This entry collects the band gap and density of 12 crystals that contain zinc. The values are results of r2SCAN calculations performed with VASP 6.6.1.

| crystal | structure | band gap (eV) | density (g/cm³) |
|---|---|---|---|
| MgZnO2 | I4_1/amd | 2.593 | 5.3 |
| Rb2ZnNiCl6 | P-3m1 | 2.463 | 3.3 |
| Zn3SeS2 | P6_3mc | 2.187 | 4.6 |
| HfZnCu2S4 | I-4 | 1.546 | 5.3 |
| MgZnCd3Te5 | R3m | 1.354 | 5.3 |
| ZnCd3Se2S2 | Pmm2 | 1.313 | 5.1 |
| ZnCdSe2 | P-4m2 | 1.294 | 5.4 |
| ZnCdSnO4 | Pmma | 1.064 | 6.6 |
| Zn2PbO4 | Cmmm | 0.269 | 7.6 |
| ZnCdIN | R3m | 0.000 | 7.0 |
| ZrZnSi | P-62m | 0.000 | 6.2 |
| ZnSnN2 | R3m | 0.000 | 6.5 |

Taken as a whole, the table shows a lower density for crystals whose band gap is larger. An exception is found in MgZnO2 and Zn3SeS2. The band gap of MgZnO2 is larger (2.593 eV against 2.187 eV), but its density, at 5.3 g/cm³, is higher than that of Zn3SeS2, at 4.6 g/cm³.

The same irregularity appears in the comparison of HfZnCu2S4 with ZnCd3Se2S2. Here the band gap of HfZnCu2S4 (1.546 eV) is larger than that of ZnCd3Se2S2 (1.313 eV), and yet the density of HfZnCu2S4 is higher, 5.3 g/cm³ against 5.1 g/cm³. The highest density in the table belongs to Zn2PbO4 (7.6 g/cm³). The lowest is that of Rb2ZnNiCl6 (3.3 g/cm³).